**Crystals of space group C2/m: calculated net spin moments per atom**

We calculated the net spin moments per atom of 9 crystals of space group C2/m with PBE in VASP. The results are collected in the table below. The structures used here are not relaxed with the same method. They were relaxed earlier with PBEsol. Unlike the other columns, the mean atomic mass is fixed by the formula and needs no calculation.

\begin{tabular}{lrr}
\hline
crystal & net moment per atom (μB) & mean atomic mass (u) \\
\hline
MnAl2B6 & 0.232 & 19.31 \\
LiNiO2 & 0.250 & 24.41 \\
Ti3Cr2N5 & 0.379 & 31.76 \\
CoCu2 & 0.479 & 62.01 \\
BiFeO3 & 0.642 & 62.56 \\
RbSrFe4As4 & 0.178 & 69.62 \\
MnPb2S3 & 0.000 & 94.25 \\
CoRhIr2 & 0.468 & 136.57 \\
CoAu2Rh & 0.624 & 138.95 \\
\hline
\end{tabular}

Among these crystals, the net spin moment per atom ranges from 0.000 μB for MnPb2S3 to 0.642 μB for BiFeO3. The mean atomic mass does not follow the net spin moment per atom in any clear way for these crystals. The mean net spin moment per atom is 0.524 μB for the 3 crystals that contain cobalt and 0.280 μB for the crystals that do not.